The table below lists the band gap, density and volume per atom of 12 crystals of three elements. All values were calculated with r2SCAN+rVV10 in the unnamed code.

| crystal | structure | band gap (eV) | density (g/cm³) | volume per atom (Å³) |
|---|---|---|---|---|
| As2Te2Se | R-3m | 0.60 | 6.035 | 26.634 |
| Ni2Pd4Si3 | Amm2 | 0.00 | 8.966 | 12.909 |
| SnSeS | C2/m | 1.23 | 5.141 | 24.737 |
| GeSn4C3 | R3m | 0.00 | 6.510 | 18.604 |
| AlIn2N3 | Cmc2_1 | 0.94 | 6.097 | 13.556 |
| Al3NiAg | P3m1 | 0.00 | 5.353 | 15.357 |
| Sn2Sb2O5 | P-3m1 | 0.00 | 6.582 | 15.723 |
| InAuO2 | P6_3/mmc | 0.27 | 9.799 | 14.565 |
| SrPbO2 | Pmc2_1 | 1.72 | 7.785 | 17.427 |
| ScBN2 | P-3m1 | 0.00 | 3.516 | 9.891 |
| TiCoSb | half-Heusler | 1.21 | 7.638 | 16.563 |
| NaMgF3 | cubic perovskite | 7.03 | 2.981 | 11.618 |

Sorting by volume per atom does not put the band gap values into any recognisable order. If only the 3 crystals that contain tin are taken, the mean volume per atom is 19.688 Å³. For the crystals that remain it is 15.391 Å³.